Calculated band gaps of crystals that contain titanium

Below are the band gaps of 7 crystals that contain titanium. The values come from r2SCAN calculations done in GPAW, not from measurement. All structures were first relaxed with PBEsol and then used as they were. The mean atomic mass is listed for reference and follows from the formula, not from any calculation.

```
crystal,structure,mean atomic mass (u),band gap (eV)
MgTiO3,R-3,24.0,4.088
TiO2,P3_221,26.6,3.926
TiGeO4,I-4m2,30.7,2.935
K2TiCl6,Fm-3m,37.6,2.415
PbTiO3,cubic perovskite,60.6,1.904
Ti2TaAlC2,P6_3/mmc,54.6,0.000
TiInCu2,Heusler,72.4,0.000
```

In most cases, the crystal with the higher mean atomic mass has the smaller band gap. Compare PbTiO3 and Ti2TaAlC2: PbTiO3 has a higher mean atomic mass, 60.6 u against 54.6 u, and still its band gap of 1.904 eV is larger than the 0.000 eV of Ti2TaAlC2. Averaged over the 4 crystals that contain oxygen, the band gap is 3.213 eV. For the rest it is 0.805 eV.